# Computed maximum shift of a host atom and outward shift of the neighbours of selected oxygen vacancies

Each row of the table is one of 21 oxygen vacancies. The columns give the maximum shift of a host atom and outward shift of the neighbours. All entries were obtained with SevenNet-l3i5 in SevenNet 0.13.0.

```
crystal     crystal structure                                                                  defect  max. shift of a host atom (Å)  mean outward shift of neighbours (Å)
SiGeSn2O8                Immm                     O vacancy (next to 1 Ge and 2 Sn), cell of 23 atoms                          0.099                                -0.096
Y2ScAlO6                   R3                O vacancy (next to 1 Al, 1 Sc and 2 Y), cell of 39 atoms                          0.135                                 0.001
Mg4Zn3O7                   Cm                               O vacancy (site 1 of 7), cell of 27 atoms                          0.169                                -0.095
BaSrO2                   C2/m  O vacancy, −3.6% biaxial strain in the (11-20) plane, cell of 35 atoms                          0.188                                 0.109
Zr3HfO8                  Amm2                               O vacancy (site 1 of 6), cell of 23 atoms                          0.199                                -0.058
K3TaNb2O9                P4mm                               O vacancy (site 3 of 6), cell of 29 atoms                          0.213                                 0.091
Rb2Sn2O3                 R-3m                                             O vacancy, cell of 27 atoms                          0.214                                -0.212
MgZn2O3                  P3m1                               O vacancy (site 4 of 6), cell of 35 atoms                          0.254                                -0.241
AlGaIn2O6               P-6m2                     O vacancy (next to 1 Ga and 3 In), cell of 29 atoms                          0.262                                -0.022
LiTi2O4                spinel                                             O vacancy, cell of 27 atoms                          0.283                                 0.112
AlAgO2                   R-3m                                             O vacancy, cell of 27 atoms                          0.308                                 0.056
KNbO3                    P4mm                              O vacancy (next to 1 Nb), cell of 29 atoms                          0.321                                 0.321
MgZn4Cd3O8               P3m1                     O vacancy (next to 3 Cd and 1 Zn), cell of 31 atoms                          0.335                                -0.250
TiGa2O5                  C2/c                               O vacancy (site 3 of 3), cell of 31 atoms                          0.339                                 0.024
Al4SnO8                  C2/m                              O vacancy (next to 4 Al), cell of 38 atoms                          0.347                                -0.043
KNa2AuO2                 Pnnm                                             O vacancy, cell of 23 atoms                          0.357                                -0.025
Li6SbAsO8                  P2                              O vacancy (next to 1 As), cell of 31 atoms                          0.460                                -0.051
MgGeO3                    R-3                                             O vacancy, cell of 39 atoms                          0.460                                 0.006
B3BiO6                     C2                               O vacancy (site 2 of 3), cell of 29 atoms                          0.594                                -0.140
MgH4Cl2O2                C2/m                                             O vacancy, cell of 35 atoms                          0.664                                -0.640
Si3GeO8                  Cmmm                               O vacancy (site 1 of 3), cell of 23 atoms                          0.697                                -0.172
```

The outward shift of the neighbours and the maximum shift of a host atom show no clear relation in this table. The O vacancy in KNbO3 has the largest outward shift of the neighbours of the table, 0.321 Å. The O vacancy in MgH4Cl2O2 has the smallest, -0.640 Å. Split the table into the 5 crystals that contain magnesium and the others. The mean outward shift of the neighbours is -0.244 Å in the first group. It is -0.007 Å in the second.